### Table of minimum direct gaps for crystals that contain gallium

This table holds calculated minimum direct gaps for 7 crystals that contain gallium. The calculations used PBEsol and were run in Quantum ESPRESSO. For the structures, I used the result of a relaxation with r2SCAN done before these runs. The mean atomic mass is fixed by the formula of each crystal, so it is not an output of the calculations.

```
crystal	structure	mean atomic mass (u)	minimum direct gap (eV)
ScGaIn2N4	Cm	50	1.5
GaP	wurtzite	50	1.3
AlGa2As2P	Pm	58	1.1
GaAlAs2	P3m1	62	0.8
GaCdS2Cl	P2/m	56	0.7
GaAgSe2	I-42d	84	0.3
AlGa2SbAs2	Pm	73	0.2
```

Crystals with a higher mean atomic mass mostly have a smaller minimum direct gap. AlGa2As2P does not follow this: its mean atomic mass is higher than that of GaCdS2Cl (58 u against 56 u), yet its minimum direct gap is larger (1.1 eV against 0.7 eV). In this set, ScGaIn2N4 has the largest minimum direct gap and AlGa2SbAs2 the smallest minimum direct gap, with values of 1.5 eV and 0.2 eV.